Calculated minimum optical phonon frequency and effective electron mass of crystals of space group C2/c

The minimum optical phonon frequency and effective electron mass of 13 crystals of space group C2/c were computed with PBEsol. The unnamed code was used for all runs, and the table shows the results.

| crystal | min. optical phonon at Γ (cm⁻¹) | electron mass (mₑ) |
|---|---|---|
| CaZnSi2O6 | 103.6 | 0.403 |
| YBiO4 | 99.3 | 0.311 |
| LuBiO4 | 85.9 | 0.244 |
| LaNbS4 | 66.0 | 0.384 |
| Sr3Si2As4 | 52.2 | 0.408 |
| AlInS2 | 25.1 | 0.190 |
| KAgSiO3 | -41.9 | 0.426 |
| Sr2ScTaO6 | -63.4 | 0.672 |
| Sr2ScBiO6 | -87.7 | 0.537 |
| NaMgAlO3 | -145.3 | 0.340 |
| NaMgAlSe3 | -153.3 | 0.166 |
| NaMgAlS3 | -166.2 | 0.250 |
| Ca2In2O5 | -177.6 | 0.217 |

The effective electron mass does not follow the minimum optical phonon frequency in any clear way here. Consider the series NaMgAlO3 0.340 mₑ, NaMgAlS3 0.250 mₑ, NaMgAlSe3 0.166 mₑ. One element moves down its group, and the effective electron mass goes down each time. Some phonon frequencies in the table may be negative. These are imaginary frequencies, and they mean the structure is not stable in this form.